The table below summarises the surface energy and minimum direct gap of 14 films with (10-10) faces. All values were obtained from PBE calculations performed in SIESTA.

```
crystal,crystal structure,film,surface energy (J/m²),minimum direct gap (eV)
YF3(10-10),P-3m1,10.2 Å,0.40,7.007
BeO(10-10),wurtzite,11.7 Å,1.87,6.215
Na2BrCl(10-10),R-3m,10.8 Å,0.47,3.001
AlN(10-10),wurtzite,5.4 Å,2.20,2.716
AlSb(10-10),wurtzite,3.8 Å,0.45,2.074
ZnTe(10-10),wurtzite,11.3 Å,0.23,1.680
Cd6TeSe2S3(10-10),P31m,13.0 Å,0.29,1.429
Al6As5P(10-10),P31m,6.0 Å,0.74,1.346
HgTe(10-10),P3_121,10.9 Å,0.29,1.130
PtTe2(10-10),CdI2 type,3.5 Å,0.31,1.107
SiPb(10-10),wurtzite,3.8 Å,0.47,1.053
Pb3Te2S(10-10),P-3m1,7.8 Å,0.37,0.633
ZrHfC2(10-10),R-3m,3.8 Å,2.83,0.474
TiSiC2(10-10),P6_3mc,13.8 Å,1.82,0.310
```

Of the crystals considered, YF3(10-10) has the largest minimum direct gap, at 7.007 eV, whereas TiSiC2(10-10) has the smallest, at 0.310 eV. Comparison of the surface energy with the minimum direct gap reveals no consistent trend across these crystals.